Computed values for crystals of space group R3m that contain tellurium: lattice parameter a, density and formation energy

Below are the lattice parameter a, density and formation energy of 6 crystals of space group R3m that contain tellurium. All values come from calculations with rev-vdW-DF2 in Quantum ESPRESSO.

| crystal | a (Å) | density (g/cm³) | formation energy (eV/atom) |
|---|---|---|---|
| InGeBiTe4 | 4.2961 | 6.9 | -0.1832 |
| In2TeSe | 4.2138 | 5.5 | -0.3771 |
| GeTe | 4.2051 | 6.0 | -0.1147 |
| Ga2TeSe | 3.9606 | 5.2 | -0.4156 |
| Al2TeSe | 3.9376 | 3.8 | -0.5338 |
| GeAs2Te2S2 | 3.8921 | 5.4 | -0.0050 |

The largest lattice parameter a belongs to InGeBiTe4, at 4.2961 Å. The smallest lattice parameter a belongs to GeAs2Te2S2, at 3.8921 Å. There is a general trend in the table. When the density is higher, the lattice parameter a is in most cases larger as well. The trend does not hold for GeTe and In2TeSe. Although GeTe has the higher density, 6.0 g/cm³ compared with 5.5 g/cm³, its lattice parameter a of 4.2051 Å is smaller than that of In2TeSe, 4.2138 Å. Along the series Al2TeSe 3.9376 Å, Ga2TeSe 3.9606 Å, In2TeSe 4.2138 Å, where one element moves down its group, the lattice parameter a rises at each step.